Using VASP at the PBEsol level, we obtain the substitution energy and maximum gap near the Fermi level for 16 indium-doped crystals. The table below summarizes them.

| crystal | crystal structure | defect | substitution energy (eV) | max. gap near the Fermi level (eV) |
|---|---|---|---|---|
| Si3N4 | P6_3/m | In-doped, cell of 28 atoms | 5.9 | 3.952 |
| GaAlN2 | Cm | In-doped, cell of 36 atoms | 3.4 | 2.545 |
| Si5SnC6 | Cm | In-doped, cell of 36 atoms | 3.3 | 1.990 |
| ZnSnO3 | C2/m | In-doped, cell of 30 atoms | 2.4 | 1.622 |
| ZnH4SeN2 | P2_1 | In-doped, cell of 32 atoms | 1.5 | 1.532 |
| GaAlP2 | I-42d | In-doped, cell of 32 atoms | 0.9 | 1.432 |
| SrLu2O4 | Cmcm | In-doped, cell of 28 atoms | 4.6 | 1.398 |
| MgZnO2 | P2 | In-doped, cell of 32 atoms | 1.8 | 1.391 |
| Ge3SnSe8 | P-4 | In-doped, cell of 24 atoms | 0.3 | 1.152 |
| MgCdS2 | R-3m | In-doped, cell of 28 atoms | 0.4 | 1.107 |
| MgZn2O3 | R3 | In-doped, cell of 24 atoms | 1.0 | 0.947 |
| NaTlO2 | R-3m | In-doped, cell of 28 atoms | -2.2 | 0.748 |
| MgCd3Te4 | R3m | In-doped, cell of 32 atoms | 0.9 | 0.711 |
| Cd2SnO4 | Pbam | In-doped, cell of 28 atoms | 2.3 | 0.577 |
| Ag2SnPbSe4 | I-4 | In-doped, cell of 32 atoms | -0.2 | 0.329 |
| Si3Ge5 | Cm | In-doped, cell of 32 atoms | 0.8 | 0.222 |

On the whole, the substitution energy grows with the maximum gap near the Fermi level, although the trend admits exceptions. In-doped Ge3SnSe8 and In-doped Cd2SnO4 depart from the trend. With a maximum gap near the Fermi level of 1.152 eV, In-doped Ge3SnSe8 exceeds In-doped Cd2SnO4 (0.577 eV), yet the substitution energy of In-doped Ge3SnSe8, 0.3 eV, is lower than that of In-doped Cd2SnO4, 2.3 eV. The substitution energy spans a range from -2.2 eV for In-doped NaTlO2 to 5.9 eV for In-doped Si3N4. For the 3 crystals that contain nitrogen, the substitution energy averages 3.6 eV. The remaining crystals average 1.3 eV.

Each defect is neutral, and its energy counts atoms as exchanged with the pure elements.